# Comparing crystals that contain palladium by elastic constant C44, elastic constant C33, shear modulus and volume per atom

Each of the 10 crystals that contain palladium in this table comes with its elastic constant C44, elastic constant C33, shear modulus and volume per atom, as calculated with MACE-MPA-0 in MACE 0.3.16.

```
crystal      structure  C44 (GPa)  C33 (GPa)  shear modulus (GPa)  volume per atom (Å³)
AuPd3SnBi         P3m1        8.9      107.9                 9.80                 18.88
InAuPd2Sn         P3m1       18.6      158.9                23.41                 20.05
Lu4MgZnPd2        R-3m       23.8      112.9                26.48                 21.75
NiPd3Si4            R3       30.6      256.2                26.73                 13.45
EuPdRuAs2       P4/nmm       43.1      144.0                40.28                 19.33
Zn2Ni3Pd3N2       P4mm       40.0      261.5                52.46                 12.43
Ni5Pd            P-3m1       58.3      317.6                72.84                 11.81
FePd            P4/mmm       96.0      236.3                73.50                 14.02
ZrPdSi           P-62m      118.9      237.4                78.08                 16.57
Fe2Pd3Pt3         P4mm      116.1      284.5                89.49                 14.90
```

Lu4MgZnPd2 has the largest volume per atom in the table, at 21.75 Å³, and Ni5Pd the smallest, at 11.81 Å³. A higher elastic constant C33 mostly comes with a smaller volume per atom.

InAuPd2Sn and AuPd3SnBi go against this trend. InAuPd2Sn has the higher elastic constant C33 (158.9 GPa against 107.9 GPa), yet its volume per atom is larger, at 20.05 Å³ against 18.88 Å³. Averaged over the 3 crystals that contain nickel, the volume per atom is 12.56 Å³. Averaged over all the others, it is 17.93 Å³.